A look at the work function and density of states near the Fermi level of films with (10-10) faces

Using SIESTA and LDA, I worked out the work function and density of states near the Fermi level of 9 films with (10-10) faces. The results are gathered in the table. The geometries were relaxed beforehand, using PBEsol.

```
crystal         crystal structure   film  work function (eV)  DOS within 0.2 eV of the Fermi level (states/eV per atom)
BaTl2(10-10)             P6_3/mmc  9.1 Å                3.91                                                      1.048
W2Mo(10-10)             CdI2 type  7.7 Å                4.19                                                      0.896
MgPdO2(10-10)                R-3m  3.5 Å                5.18                                                      0.774
NiPd(10-10)                  R-3m  4.6 Å                5.12                                                      1.783
NiAg(10-10)                  R-3m  4.7 Å                4.99                                                      1.427
NiTe(10-10)             NiAs type  6.9 Å                4.69                                                      0.580
Ta2NbC3(10-10)              P-3m1  8.2 Å                4.29                                                      0.354
Hf2HC(10-10)                 R-3m  3.8 Å                3.54                                                      0.923
FeNi(10-10)                  R-3m  5.0 Å                4.63                                                      1.110
```

The densities of states near the Fermi level range from 0.354 states/eV per atom for Ta2NbC3(10-10) up to 1.783 states/eV per atom for NiPd(10-10). Knowing the work function of a crystal in this table does not help much in guessing its density of states near the Fermi level. Averaging the density of states near the Fermi level gives 1.225 states/eV per atom for the 4 crystals that contain nickel and 0.799 states/eV per atom for all the others. For MgPdO2(10-10) and NiPd(10-10), the work functions of 5.18 eV and 5.12 eV are practically the same, while the densities of states near the Fermi level of 0.774 states/eV per atom and 1.783 states/eV per atom differ clearly.